**Calculated band gap and ionisation energy for films that contain gallium**

This memo covers 10 films that contain gallium. For each one the table gives band gap and ionisation energy, as calculated with LDA in GPAW. All structures used here come from an earlier relaxation with PBE.

| crystal | crystal structure | film | band gap (eV) | ionisation energy (eV) |
|---|---|---|---|---|
| GaAlN2(11-20) | P3m1 | 4.8 Å | 1.5 | 5.77 |
| Al2GaP3(100) | I-4m2 | 7.8 Å | 1.3 | 5.81 |
| Al4GaAsP4(010) | Cm | 7.9 Å | 1.3 | 5.77 |
| GaCuS2(110) | I-42d | 7.6 Å | 1.2 | 5.43 |
| AlGaInAs3(11-20) | P3m1 | 8.3 Å | 1.1 | 5.19 |
| Ga4As3P(010) | Cm | 8.0 Å | 1.1 | 5.20 |
| AlGaPN(11-20) | P3m1 | 5.3 Å | 0.9 | 5.65 |
| CaGa2Sb2(11-20) | R-3m | 4.4 Å | 0.8 | 4.44 |
| GaInN2(010) | Pmc2_1 | 17.7 Å | 0.4 | 5.45 |
| GaSb(001) | Pa-3 | 7.5 Å | 0.4 | 4.47 |

In most cases a higher ionisation energy goes along with a larger band gap. GaInN2(010) goes against this: its ionisation energy is higher than that of AlGaInAs3(11-20) (5.45 eV against 5.19 eV), yet its band gap is smaller (0.4 eV against 1.1 eV). Likewise, AlGaPN(11-20) has a higher ionisation energy than GaCuS2(110) (5.65 eV against 5.43 eV), but a band gap that is smaller (0.9 eV against 1.2 eV).